### Arsenic-doped crystals that contain oxygen: maximum atomic spin moment and gap between filled and empty levels

For 6 arsenic-doped crystals that contain oxygen we calculated the maximum atomic spin moment and gap between filled and empty levels with PBE in GPAW 26.7.0. The values are set out in the following table.

```
crystal  crystal structure                      defect  max. spin moment of an atom (μB)  gap between filled and empty levels (eV)
Si2N2O              Cmc2_1  As-doped, cell of 30 atoms                             0.303                                      0.85
GeO2                rutile  As-doped, cell of 24 atoms                             0.268                                      0.42
ZrTi3O8               C222  As-doped, cell of 36 atoms                             0.268                                      0.64
Sc2O3                 R-3c  As-doped, cell of 40 atoms                             0.267                                      0.69
ZnCdO2                 R3m  As-doped, cell of 28 atoms                             0.238                                      0.00
Bi2SeO2             I4/mmm  As-doped, cell of 25 atoms                             0.188                                      0.00
```

At the top of the range for maximum atomic spin moment is As-doped Si2N2O, with 0.303 μB. At the bottom is As-doped Bi2SeO2, with 0.188 μB. On the whole, crystals with a larger maximum atomic spin moment also have a larger gap between filled and empty levels. Compare As-doped GeO2 with As-doped Sc2O3: maximum atomic spin moment 0.268 μB against 0.267 μB, gap between filled and empty levels 0.42 eV against 0.69 eV. Here the larger maximum atomic spin moment comes with a smaller gap between filled and empty levels, contrary to the tendency.